The table covers 7 crystals that contain tantalum. Its columns give the minimum optical phonon frequency, elastic constant C11 and elastic constant C33, as calculated with PBE in CP2K.

| crystal | min. optical phonon at Γ (cm⁻¹) | C11 (GPa) | C33 (GPa) |
|---|---|---|---|
| TaRh6W (P4/mmm) | 99 | 444.4 | 442 |
| TaGaC2 (R3m) | 121 | 287.0 | 263 |
| TaCo2Ir (P4/mmm) | 123 | 428.7 | 414 |
| TaCo2Ru (P4/mmm) | 134 | 367.9 | 375 |
| TaW2 (I4/mmm) | 159 | 450.9 | 425 |
| ScTaC2 (R-3m) | 180 | 486.9 | 449 |
| ZrTaC2 (P4/mmm) | 192 | 531.2 | 626 |

Among these crystals, the elastic constant C33 is highest for ZrTaC2 and lowest for TaGaC2. The values are 626 GPa and 263 GPa. Most crystals with a higher elastic constant C33 also show a higher elastic constant C11. Compare TaRh6W and TaW2. The elastic constant C33 is 442 GPa for TaRh6W and 425 GPa for TaW2. The elastic constant C11 is 444.4 GPa for TaRh6W and 450.9 GPa for TaW2. So TaRh6W has the higher elastic constant C33 but the lower elastic constant C11.